Results for crystals that contain nickel: Fermi velocity and volume per atom

Calculations with revTPSS, carried out in VASP 6.6.1, provide the Fermi velocity and volume per atom of the 10 crystals that contain nickel listed below.

```
crystal                mean Fermi velocity (×10⁵ m/s)  volume per atom (Å³)
AlGaNi2 (P4/mmm)                                  7.0                  11.7
NiSi2 (fluorite)                                  6.4                  12.9
ZnNi (CsCl type)                                  4.5                  11.2
MnFeNiPt (P4mm)                                   4.1                  12.6
Ni2SeS (P3m1)                                     4.0                  16.9
FeNi (R-3m)                                       3.7                  10.9
NbNiSi (half-Heusler)                             3.3                  14.8
CdNiPt2 (C2/m)                                    3.3                  14.7
Ni3Pt (P2/m)                                      3.1                  11.9
Ni3Ge (Cu3Au type)                                1.7                  10.8
```

At 16.9 Å³, the volume per atom of Ni2SeS is the largest in this set. That of Ni3Ge, at 10.8 Å³, is the smallest. The Fermi velocity and the volume per atom of these crystals do not appear to be related in any clear way.